### Crystals of three elements: density, minimum direct gap, bulk modulus and Poisson's ratio

This table covers 11 crystals of three elements. For each, it gives the density, minimum direct gap, bulk modulus and Poisson's ratio. We calculated them with PBEsol in VASP.

```
crystal,density (g/cm³),minimum direct gap (eV),bulk modulus (GPa),Poisson's ratio
B2PN (I-42d),3.252,2.2,243,0.15
CsBrO3 (R3m),4.416,3.9,18,0.26
AlGa4N5 (I-4),5.583,2.2,191,0.26
SrPbSe2 (R-3m),6.404,1.4,49,0.26
K2AuAs (Cmcm),5.044,0.9,23,0.29
BaSr2Cl6 (P-6),3.780,4.4,42,0.31
CdSnS2 (R-3m),5.624,0.6,72,0.33
LiAgS (Cmcm),4.457,2.1,23,0.35
ScInN2 (I-42d),5.252,2.3,141,0.36
Mg3HgS4 (P-4m2),3.591,1.8,59,0.37
Cu2SiO3 (Cmc2_1),4.772,1.5,66,0.37
```

The lowest bulk modulus belongs to CsBrO3 (18 GPa). The highest belongs to B2PN (243 GPa). The bulk modulus and the density show no clear relation in this table. A mean bulk modulus of 192 GPa holds for the 3 crystals that contain nitrogen. The other crystals have a mean bulk modulus of 44 GPa.